## Survey of crystals that contain silicon: mean nearest-neighbour distance and electronic permittivity

Calculations with r2SCAN in the unnamed plane-wave code give the mean nearest-neighbour distance and electronic permittivity of the 10 crystals that contain silicon listed below.

```
crystal	mean nearest-neighbour distance (Å)	electronic relative permittivity
CaMgSi2P4 (I-4)	2.35	8.5
AlAgSiTe4 (I-4)	2.59	8.4
BaNa2SiTe4 (I-42m)	2.79	5.4
AlAgSiS4 (I-4)	2.21	4.9
Si3Ge2SnN8 (Pm)	1.78	4.6
Zn2SiSnO6 (R3)	1.87	4.0
SrSiO3 (cubic perovskite)	1.98	3.7
SiGeSn2O8 (C2)	1.73	2.8
Zr2Si3GeO12 (P2)	1.68	2.8
Cs2SiF6 (Fm-3m)	2.03	2.0
```

As a rule, though not without exceptions, a larger mean nearest-neighbour distance goes with a higher electronic permittivity in this table. Compare Cs2SiF6 with Si3Ge2SnN8: a larger mean nearest-neighbour distance for Cs2SiF6 (2.03 Å against 1.78 Å) comes with a lower electronic permittivity (2.0 against 4.6). BaNa2SiTe4 and CaMgSi2P4 also break the trend. The mean nearest-neighbour distance of BaNa2SiTe4 is larger (2.79 Å vs. 2.35 Å), but its electronic permittivity is lower (5.4 vs. 8.5). The electronic permittivity ranges from 2.0 for Cs2SiF6 to 8.5 for CaMgSi2P4. Not all of these crystals are necessarily accessible. Calculations like these cannot decide that, and some structures exist only on paper.